Below are 8 crystals that contain antimony with their density, formation energy and mean nearest-neighbour distance. The values come from calculations with MACE-MPA-0, run in MACE. The mean atomic mass is fixed by the formula. It is not an output of the calculations.

| crystal | structure | density (g/cm³) | mean atomic mass (u) | formation energy (eV/atom) | mean nearest-neighbour distance (Å) |
|---|---|---|---|---|---|
| Au4SiGeSb4 | Amm2 | 9.395 | 137.56 | 0.106 | 2.63 |
| SnSb | rock salt | 6.805 | 120.23 | 0.000 | 3.08 |
| InCoAgSb | Pmn2_1 | 8.282 | 100.85 | 0.086 | 2.63 |
| PrNi2Sb2 | I4/mmm | 8.081 | 100.36 | -0.607 | 2.69 |
| Zr5Sb3As | P6_3/mcm | 7.742 | 99.59 | -0.845 | 2.86 |
| In2Ni3Sb2 | Cm | 8.369 | 92.75 | -0.189 | 2.60 |
| Ga2InSbAs2 | I-4m2 | 5.229 | 87.64 | -0.232 | 2.58 |
| Eu3Sb5O12 | I-43m | 6.281 | 62.83 | -2.097 | 2.05 |

Crystals with a higher formation energy mostly have a higher mean atomic mass too. This does not hold for In2Ni3Sb2 and PrNi2Sb2. In2Ni3Sb2 has the higher formation energy of the two, -0.189 eV/atom against -0.607 eV/atom. Its mean atomic mass of 92.75 u is lower than the 100.36 u of PrNi2Sb2. At 0.106 eV/atom, the formation energy of Au4SiGeSb4 is the highest here. The formation energy of Eu3Sb5O12, -2.097 eV/atom, is the lowest.